Crystals of space group Fd-3m that contain oxygen: density, volume per atom and formation energy

We calculated density, volume per atom and formation energy for 10 crystals of space group Fd-3m that contain oxygen with SevenNet-0, using SevenNet 0.13.0, and put the results in the table below. The mean atomic mass is fixed by the formula alone and isn't an output of the calculations.

| crystal | density (g/cm³) | mean atomic mass (u) | volume per atom (Å³) | formation energy (eV/atom) |
|---|---|---|---|---|
| Sc2Os2O7 | 7.813 | 52.94 | 11.252 | -2.04 |
| Lu2Ti2O7 | 7.318 | 50.70 | 11.503 | -3.39 |
| Y2Ti2O7 | 4.843 | 35.05 | 12.018 | -3.36 |
| Lu2Hf2O7 | 9.702 | 74.45 | 12.741 | -3.59 |
| Sn2Bi2O7 | 8.234 | 69.76 | 14.068 | -1.52 |
| LiTe2O6 | 4.203 | 39.79 | 15.723 | -1.02 |
| NaTe2O6 | 4.381 | 41.58 | 15.757 | -1.10 |
| KTe2O6 | 4.498 | 43.37 | 16.011 | -1.20 |
| RbTe2O6 | 4.981 | 48.52 | 16.175 | -1.22 |
| Cu2O | 3.162 | 47.70 | 25.048 | -0.24 |

Roughly speaking, crystals with a higher formation energy tend to have a larger volume per atom too. It doesn't hold for Sc2Os2O7 compared with Lu2Hf2O7. Its formation energy is higher (-2.04 eV/atom against -3.59 eV/atom), yet its volume per atom, at 11.252 Å³, is smaller than that of Lu2Hf2O7, at 12.741 Å³. There's a further exception with RbTe2O6 and LiTe2O6. The formation energy of LiTe2O6 (-1.02 eV/atom) is higher than that of RbTe2O6 (-1.22 eV/atom), and yet the volume per atom of LiTe2O6, 15.723 Å³, is smaller than that of RbTe2O6, 16.175 Å³. Volume per atom increases step by step as one element moves down its group: LiTe2O6 15.723 Å³, NaTe2O6 15.757 Å³, KTe2O6 16.011 Å³, RbTe2O6 16.175 Å³. The range of volume per atom runs from 11.252 Å³ for Sc2Os2O7 up to 25.048 Å³ for Cu2O.